## Table of mean nearest-neighbour distance, density and formation energy for crystals that contain vanadium

This table gives mean nearest-neighbour distance, density and formation energy for 20 crystals that contain vanadium. They were computed in Quantum ESPRESSO 7.5 at the PBE level. PBE tends to overestimate volumes slightly, which makes the calculated densities slightly too low.

```
crystal,mean nearest-neighbour distance (Å),density (g/cm³),formation energy (eV/atom)
Nb3VSiC3 (P3m1),2.2276,6.79,-0.5658
V3Al3Bi2Sb (C2),2.7812,7.84,0.1293
ZrHfV4H8 (I-4),1.8310,6.89,-0.3324
ScVPb2O6 (P4/mmm),2.1004,7.82,-2.0284
V6AlSb (Pm-3),2.4154,6.51,-0.1649
Nb3V3Mn2 (R3m),2.6028,7.80,-0.0517
V2S5 (I4/mmm),2.2036,2.13,-0.3596
V3Sn (Pm-3n),2.5532,7.39,-0.0655
VAl3O6 (R3),1.8899,4.11,-2.7334
Ta3Nb2VN6 (P31m),2.0484,10.62,-1.1547
NbV (CsCl type),2.7426,7.52,0.0518
V4GeS8 (F-43m),2.2922,3.87,-0.8575
TiVWN3 (Amm2),2.1210,9.40,-1.0301
TaVO5 (Pmm2),1.8054,5.56,-2.5299
Ti2VC3 (I4/mmm),2.1051,5.19,-0.7650
YVO3 (cubic perovskite),2.0699,5.58,-2.6599
TiVO4 (Cmmm),1.9334,4.36,-2.6604
TiTaVWC2 (Pm),2.1007,10.73,-0.5275
LuVO4 (I4_1/a),1.8269,7.08,-3.0113
Nb3VN4 (P-6m2),2.1854,7.70,-1.1282
```

Crystals with a higher formation energy mostly have a larger mean nearest-neighbour distance as well. ZrHfV4H8 departs from this pattern relative to Nb3VN4. Its formation energy is higher, −0.3324 eV/atom against −1.1282 eV/atom, while its mean nearest-neighbour distance is smaller, 1.8310 Å against 2.1854 Å. Splitting the table gives a mean formation energy of −2.6039 eV/atom for the 6 crystals that contain oxygen and −0.4873 eV/atom for all others.